Table: mean nearest-neighbour distance and ionisation energy of sheets that contain tellurium

Using ABINIT 10.8.3 at the PBEsol level, we calculated the mean nearest-neighbour distance and ionisation energy of 6 sheets that contain tellurium. The values are listed below.

| crystal | mean nearest-neighbour distance (Å) | ionisation energy (eV) |
|---|---|---|
| WTe2 | 2.7203 | 4.705 |
| PtTe2 | 2.6846 | 4.775 |
| WTeSe | 2.5873 | 4.832 |
| MoTe2 | 2.7141 | 4.890 |
| GaTe | 2.5456 | 5.341 |
| ZrTe2 | 2.9012 | 5.518 |

The largest mean nearest-neighbour distance here is that of ZrTe2, 2.9012 Å, and the smallest is found for GaTe, 2.5456 Å. Knowing the mean nearest-neighbour distance of a crystal in this table tells us little about its ionisation energy.